# Point defects in crystals that contain carbon compared by density of states near the Fermi level and defect formation energy

The table below lists the density of states near the Fermi level and defect formation energy of 12 point defects in crystals that contain carbon, calculated with PBEsol in GPAW 26.7.0.

| crystal | crystal structure | defect | DOS within 0.4 eV of the Fermi level (states/eV per atom) | defect formation energy (eV) |
|---|---|---|---|---|
| TaNbC | P3m1 | Ta-on-Nb antisite, cell of 27 atoms | 0.362 | −0.127 |
| TaNbC2 | P-3m1 | N interstitial, cell of 33 atoms | 0.262 | 2.359 |
| TiC | rock salt | Ti vacancy, cell of 31 atoms | 0.245 | 9.075 |
| Si5C | P-6m2 | C vacancy, cell of 35 atoms | 0.225 | 0.492 |
| Hf3TiNbC5 | R3m | Hf vacancy (site 3 of 3), cell of 29 atoms | 0.341 | 9.380 |
| Si4GeSn2C5 | P3m1 | Si vacancy (site 1 of 4), cell of 35 atoms | 0.054 | −1.071 |
| CrMoC2 | P-3m1 | Mo-on-Cr antisite, cell of 36 atoms | 0.443 | 0.194 |
| TiTa2NbC4 | P2/m | Ti vacancy, cell of 31 atoms | 0.284 | 5.968 |
| Si9SnC2 | Cm | C vacancy (next to 4 Si), cell of 35 atoms | 0.164 | 0.451 |
| Si3Sn2C | P3m1 | Si vacancy (next to 4 Si), cell of 23 atoms | 0.273 | 0.646 |
| TaMoCN | P-6m2 | Mo-on-Ta antisite (next to 6 N), cell of 32 atoms | 0.411 | 0.824 |
| Ti2AlC | P6_3/mmc | Ti-on-Al antisite, cell of 32 atoms | 0.533 | 1.283 |

The density of states near the Fermi level is highest for the Ti-on-Al antisite in Ti2AlC, where it reaches 0.533 states/eV per atom, and lowest for the Si vacancy in Si4GeSn2C5, where it comes to 0.054 states/eV per atom. For these crystals, knowing the defect formation energy tells us little about the density of states near the Fermi level, since the two are not clearly related here. Among the crystals, 3 contain tin. Their density of states near the Fermi level averages 0.164 states/eV per atom, and that of the others averages 0.345 states/eV per atom.